# Crystals of space group P-42m: formation energy, bulk modulus and Young's modulus

Here we have 9 crystals of space group P-42m, and the table gives their formation energy, bulk modulus and Young's modulus as we calculate them with PET-OMat-S in UPET. We work out the mean atomic mass from the formula, so it isn't a result of the calculations.

```json
[
  {"crystal": "YAl2InN4", "formation energy (eV/atom)": -0.96, "bulk modulus (GPa)": 145, "Young's modulus (GPa)": 154.8, "mean atomic mass (u)": 39.21},
  {"crystal": "Al2GaInN4", "formation energy (eV/atom)": -0.79, "bulk modulus (GPa)": 165, "Young's modulus (GPa)": 243.1, "mean atomic mass (u)": 36.82},
  {"crystal": "LiCuS", "formation energy (eV/atom)": -0.72, "bulk modulus (GPa)": 70, "Young's modulus (GPa)": 82.2, "mean atomic mass (u)": 34.18},
  {"crystal": "ZnIn2S4", "formation energy (eV/atom)": -0.64, "bulk modulus (GPa)": 41, "Young's modulus (GPa)": 55.8, "mean atomic mass (u)": 60.47},
  {"crystal": "MgCdCu4Sn2S8", "formation energy (eV/atom)": -0.52, "bulk modulus (GPa)": 63, "Young's modulus (GPa)": 64.3, "mean atomic mass (u)": 55.30},
  {"crystal": "Al5Au4Sn3", "formation energy (eV/atom)": -0.29, "bulk modulus (GPa)": 81, "Young's modulus (GPa)": 57.6, "mean atomic mass (u)": 106.58},
  {"crystal": "Cu2AuAsS4", "formation energy (eV/atom)": -0.08, "bulk modulus (GPa)": 70, "Young's modulus (GPa)": 53.3, "mean atomic mass (u)": 65.90},
  {"crystal": "Si14GeSn", "formation energy (eV/atom)": 0.04, "bulk modulus (GPa)": 81, "Young's modulus (GPa)": 135.6, "mean atomic mass (u)": 36.53},
  {"crystal": "GeSnC14", "formation energy (eV/atom)": 0.99, "bulk modulus (GPa)": 285, "Young's modulus (GPa)": 569.7, "mean atomic mass (u)": 22.47}
]
```

Young's modulus and bulk modulus tend to move together here: a higher Young's modulus usually comes with a higher bulk modulus. Compare LiCuS with Al5Au4Sn3. With 82.2 GPa against 57.6 GPa, LiCuS has the higher Young's modulus, yet its bulk modulus of 70 GPa comes out lower than the 81 GPa we find for Al5Au4Sn3.